Films with (11-20) faces, mean nearest-neighbour distance and maximum atomic spin moment

This entry lists 10 films with (11-20) faces together with their mean nearest-neighbour distance and maximum atomic spin moment, which I obtained from PBE calculations in GPAW.

| crystal | crystal structure | film | mean nearest-neighbour distance (Å) | max. spin moment of an atom (μB) |
|---|---|---|---|---|
| MnZnSO(11-20) | P3m1 | 3.6 Å | 2.00 | 4.225 |
| MnBi(11-20) | NiAs type | 6.5 Å | 2.82 | 3.668 |
| CrTe(11-20) | NiAs type | 6.2 Å | 2.75 | 3.488 |
| CrCuAsBr(11-20) | R3m | 5.6 Å | 2.35 | 3.398 |
| FePd(11-20) | R-3m | 9.5 Å | 2.58 | 3.001 |
| NaCrSe2(11-20) | R-3m | 7.6 Å | 2.57 | 2.876 |
| FeCuSe2(11-20) | P3m1 | 5.9 Å | 2.34 | 2.543 |
| CoRh(11-20) | WC type | 4.0 Å | 2.41 | 2.039 |
| CoAg(11-20) | WC type | 6.8 Å | 2.50 | 1.869 |
| TiInAs2(11-20) | P3m1 | 6.3 Å | 2.55 | 0.408 |

The largest mean nearest-neighbour distance here belongs to MnBi(11-20), at 2.82 Å. At the other end is MnZnSO(11-20), with 2.00 Å. The mean nearest-neighbour distance and the maximum atomic spin moment appear unrelated here. The mean nearest-neighbour distance hardly differs between FePd(11-20) (2.58 Å) and TiInAs2(11-20) (2.55 Å), while the maximum atomic spin moment does, 3.001 μB against 0.408 μB.